# Computed density of states near the Fermi level, maximum atomic spin moment and degree of spin polarisation near the Fermi level across crystals that contain cobalt

The table lists density of states near the Fermi level, maximum atomic spin moment and degree of spin polarisation near the Fermi level for 6 crystals that contain cobalt. All values were calculated with PBE in SIESTA. All structures come from an earlier relaxation with PBEsol.

```
crystal             DOS within 0.2 eV of the Fermi level (states/eV per atom)  max. spin moment of an atom (μB)  degree of spin polarisation (%)
CoNi2Cu (P2/m)                                                            1.3                               1.7                             72.9
ZnCoPb2O4 (P4/mmm)                                                        0.5                               1.9                             69.4
Co2Cu (P-3m1)                                                             0.7                               1.6                             53.2
Co4Rh (I4/mmm)                                                            1.3                               1.7                             47.0
Co3NiSi2 (Amm2)                                                           0.9                               0.9                             33.5
CoIr (P-3m1)                                                              1.0                               1.6                              1.0
```

Look at maximum atomic spin moment and degree of spin polarisation near the Fermi level side by side. A larger maximum atomic spin moment usually comes with a higher degree of spin polarisation near the Fermi level. One exception is ZnCoPb2O4 compared with CoNi2Cu. The maximum atomic spin moment of ZnCoPb2O4 is larger (1.9 μB against 1.7 μB). Its degree of spin polarisation near the Fermi level, 69.4 %, is still lower than the 72.9 % of CoNi2Cu. At the top of the range is ZnCoPb2O4, with the largest maximum atomic spin moment: 1.9 μB. At the bottom is Co3NiSi2, with 0.9 μB.